This table holds the net spin moment per atom, formation energy and band gap on the k-point mesh for 9 crystals of space group P6_3/mmc. None of it is measured: the numbers were computed with PBE+U, using VASP. A gap below 0.1 eV counts as zero.

| crystal | net moment per atom (μB) | formation energy (eV/atom) | gap on the k-point mesh (eV) |
|---|---|---|---|
| Gd9W4Sb | 5.0 | 0.091 | 0.00 |
| Na4GdSn6 | 0.7 | -0.317 | 0.00 |
| Cs2KNi2F9 | 0.4 | -2.475 | 2.46 |
| GdCrGe3 | 1.1 | -0.351 | 0.00 |
| CsK2V2F9 | 0.3 | -3.172 | 2.27 |
| Rb3FeCo2F9 | 0.4 | -2.697 | 2.64 |
| GdNi5Ge | 1.0 | -0.346 | 0.00 |
| Cs2RbMn2F9 | 0.6 | -2.888 | 0.14 |
| Cs2KV2F9 | 0.3 | -3.193 | 2.25 |

- The mean net spin moment per atom is 1.9 μB among the 4 crystals that contain gadolinium and 0.4 μB among the rest.
- Where the net spin moment per atom is larger, the formation energy is usually higher too.
- An exception to watch for is GdCrGe3. Its net spin moment per atom of 1.1 μB is above the 0.7 μB of Na4GdSn6, and still its formation energy (-0.351 eV/atom) is lower than that of Na4GdSn6 (-0.317 eV/atom).

A calculation like this cannot show whether each crystal can be made, and a few of them are known only on paper.